Listed below are 15 crystals that contain tin with their formation energy and volume per atom. All values were calculated with LDA, using CP2K.

```
crystal             formation energy (eV/atom)  volume per atom (Å³)
GeSn4C3 (P-4m2)                         0.8082                17.726
Si2Ge3Sn2C (Cmm2)                       0.2777                20.456
AgSn4 (P-6m2)                           0.1342                23.826
Si4Ge2SnC3 (P3m1)                       0.0965                14.167
InAgSn2 (P-6m2)                         0.0879                24.697
GeSn (Pmma)                             0.0678                27.259
CuAg2Sn (P2_1/m)                        0.0386                16.432
Ag3SnP7 (P2_1/m)                       -0.0863                19.036
Ge2SnN4 (Imma)                         -0.2168                10.673
Cu2HgSnSe4 (I-42m)                     -0.2514                23.596
SnO2 (P6_3/mmc)                        -1.2859                27.231
ZnSn3O4 (P4mm)                         -1.3153                16.525
TiSnPb2O6 (I4mm)                       -2.0577                12.556
TiSnO4 (P6_3mc)                        -2.2701                25.555
KLaSn2O6 (I-42m)                       -2.3247                12.778
```

There is no clear relation between the formation energy and the volume per atom in this table. Of the crystals listed, GeSn has the largest volume per atom (27.259 Å³). The smallest belongs to Ge2SnN4 (10.673 Å³).